Survey of films that contain aluminium with respect to surface energy, electron affinity and band gap

Listed below are 19 films that contain aluminium together with their surface energy, electron affinity and band gap. Each value is the result of a PBEsol calculation performed in Quantum ESPRESSO.

| crystal | crystal structure | film | surface energy (J/m²) | electron affinity (eV) | band gap (eV) |
|---|---|---|---|---|---|
| AlGa4AsP4(100) | Imm2 | 5.8 Å | 0.9 | 5.095 | 0.2 |
| AlGaInP3(010) | Imm2 | 5.9 Å | 0.9 | 5.007 | 0.3 |
| AlWN2(11-20) | P3m1 | 5.9 Å | 1.5 | 3.564 | 0.3 |
| Al4GaP5(100) | I-4 | 8.6 Å | 1.5 | 4.915 | 0.6 |
| Sc3Al2N5(110) | C2/m | 11.6 Å | 2.8 | 3.984 | 0.7 |
| AlInAs2(11-20) | R3m | 10.4 Å | 0.6 | 4.362 | 0.8 |
| AlAuO2(11-20) | R-3m | 5.8 Å | 1.3 | 4.009 | 0.8 |
| Al2In2BAs5(010) | Cm | 7.9 Å | 0.6 | 4.327 | 0.8 |
| AlSb(11-20) | wurtzite | 8.7 Å | 0.6 | 3.864 | 1.2 |
| AlGa5N6(10-10) | P31m | 4.8 Å | 2.0 | 4.202 | 1.4 |
| AlGa3SbAs3(010) | Cm | 4.1 Å | 0.5 | 3.732 | 1.5 |
| Al2In2AsN3(010) | Cm | 3.5 Å | 0.6 | 3.524 | 1.9 |
| AlBN2(010) | Cm | 6.7 Å | 2.2 | 2.857 | 2.1 |
| Li3Al2GaO6(100) | C2/m | 8.7 Å | 2.1 | 2.636 | 2.4 |
| ScAl3N4(11-20) | P3m1 | 6.4 Å | 1.9 | 2.536 | 2.6 |
| AlGaO3(10-11) | R-3 | 12.1 Å | 2.0 | 4.387 | 2.7 |
| Al2O3(11-20) | R-3c | 9.5 Å | 2.1 | 3.707 | 3.3 |
| NbAlO4(001) | C2/m | 12.3 Å | 0.8 | 3.592 | 3.3 |
| CaAl2O4(010) | P2_1/m | 5.7 Å | 1.1 | 1.649 | 3.8 |

At the two ends of the range in band gap are AlGa4AsP4(100), with 0.2 eV, and CaAl2O4(010), with 3.8 eV. As a rule, the crystals whose band gap is larger are those whose electron affinity is smaller. The tendency is not without exceptions. One departure from the trend concerns AlGaO3(10-11) and AlWN2(11-20). With a band gap of 2.7 eV, AlGaO3(10-11) lies above AlWN2(11-20) at 0.3 eV, but its electron affinity, 4.387 eV, is larger than that of AlWN2(11-20), 3.564 eV. Averaged over the 6 crystals that contain oxygen, the band gap is 2.7 eV. For the others, the average is 1.1 eV.